**Point defects in crystals that contain carbon: calculated distance to the site's neighbours, change in volume per atom and substitution energy**

Using PET-OMAD-S calculations run in UPET, the distance to the site's neighbours, change in volume per atom and substitution energy were determined for 11 point defects in crystals that contain carbon. The results are shown below.

```
crystal     crystal structure                      defect  mean distance to neighbours (Å)  change in volume (%)  substitution energy (eV)
Hf2CN                      C2  Se-doped, cell of 36 atoms                            2.505                   3.3                     2.664
Si2Ge3C                  P3m1  As-doped, cell of 24 atoms                            2.404                   0.4                     0.079
Si3Ge4C                   R3m  Al-doped, cell of 32 atoms                            2.350                   0.4                    −1.220
Si4GeC                   P3m1  Bi-doped, cell of 24 atoms                            2.319                   3.2                     2.282
Si3Ge2SnC2                R3m  Bi-doped, cell of 32 atoms                            2.314                   1.6                     1.751
ZrHfAl4C5                 R3m   N-doped, cell of 33 atoms                            2.262                  −0.4                    −2.085
Ta3CN2                  P-6m2  Nb-doped, cell of 24 atoms                            2.217                   0.0                     0.059
Si6GeC5                    Cm   N-doped, cell of 24 atoms                            1.982                  −0.1                    −0.240
ScAlCO                   R-3m   N-doped, cell of 32 atoms                            1.973                  −0.7                    −2.393
Si4SnC5                   R3m   N-doped, cell of 30 atoms                            1.950                  −0.4                    −1.035
SnGeSiC                   R3m   N-doped, cell of 28 atoms                            1.820                   0.2                    −0.894
```

Among all entries, the highest substitution energy is found for Se-doped Hf2CN and the lowest substitution energy for N-doped ScAlCO, with values of 2.664 eV and −2.393 eV respectively. On the whole, the substitution energy follows the change in volume per atom, with crystals of larger change in volume per atom mostly showing a higher substitution energy. Comparing Al-doped Si3Ge4C with N-doped Si6GeC5 shows a departure from the tendency: Al-doped Si3Ge4C has the larger change in volume per atom (0.4 % versus −0.1 %) but the lower substitution energy (−1.220 eV versus −0.240 eV).

All defects considered here are neutral. Their energies are given for atoms exchanged with the pure elements.